All 11 point defects in crystals that contain oxygen in the table were calculated in the unnamed code with r2SCAN+rVV10, and the maximum atomic spin moment and gap between filled and empty levels given are the resulting values.

| crystal | crystal structure | defect | max. spin moment of an atom (μB) | gap between filled and empty levels (eV) |
|---|---|---|---|---|
| PbTiO3 | P4mm | Sb-doped, cell of 40 atoms | 0.123 | 0.00 |
| TiO2 | I4_1/amd | La-doped, cell of 30 atoms | 0.201 | 0.00 |
| PbO2 | Pbcn | Ga-doped, cell of 24 atoms | 0.480 | 0.00 |
| K3TaO8 | I-42m | Sr-doped, cell of 24 atoms | 0.118 | 0.00 |
| Na2O | antifluorite | Na vacancy, cell of 47 atoms | 0.151 | 0.00 |
| Y2Mn2O7 | Fd-3m | Y vacancy, cell of 43 atoms | 2.569 | 0.07 |
| LiNbO3 | R3c | 25% Si | 0.733 | 0.15 |
| LiO | P6_3/mmc | far pair of Co dopants, cell of 72 atoms | 3.023 | 0.40 |
| HfO2 | P4_2/nmc | 12.5% Fe | 3.327 | 0.60 |
| NiIClO8 | R3 | N-doped, cell of 33 atoms | 1.664 | 1.20 |
| ZrO2 | I4_1/amd | P-doped, cell of 30 atoms | 0.399 | 1.20 |

HfO2 with 12.5% Fe has the largest maximum atomic spin moment in the table, at 3.327 μB, while Sr-doped K3TaO8 has the smallest maximum atomic spin moment, at 0.118 μB. A larger gap between filled and empty levels tends to go with a larger maximum atomic spin moment, although not in every case. This does not hold for P-doped ZrO2 and the Y vacancy in Y2Mn2O7. The gap between filled and empty levels of P-doped ZrO2 is larger (1.20 eV against 0.07 eV), but its maximum atomic spin moment of 0.399 μB is smaller than the 2.569 μB of the Y vacancy in Y2Mn2O7.